**Computed minimum direct gaps for crystals that contain aluminium**

The following table gives minimum direct gaps for 8 crystals that contain aluminium. The values were obtained with MS2, as implemented in GPAW. The structures used here had been relaxed with r2SCAN in a previous step. The column with the mean atomic mass follows from the formula alone.

| crystal | structure | mean atomic mass (u) | minimum direct gap (eV) |
|---|---|---|---|
| Al5InN6 | P4/mmm | 27.8 | 3.900 |
| Al5InN6 | P3m1 | 27.8 | 1.584 |
| AlGa2BN4 | Pm | 29.2 | 3.134 |
| BaZrAl2O6 | P4/mmm | 37.9 | 2.399 |
| Y3AlN4 | Cm | 43.7 | 1.958 |
| Al2GaAs3 | P3m1 | 58.1 | 1.599 |
| AlGa4As5 | R3m | 68.0 | 1.102 |
| Al3Ga3Sb4As2 | Pmm2 | 77.2 | 0.710 |

As a tendency, the mean atomic mass is lower for the crystals with a larger minimum direct gap. BaZrAl2O6 does not follow this tendency: its minimum direct gap is larger than that of Al5InN6 (P3m1) (2.399 eV compared with 1.584 eV), yet its mean atomic mass is higher (37.9 u compared with 27.8 u).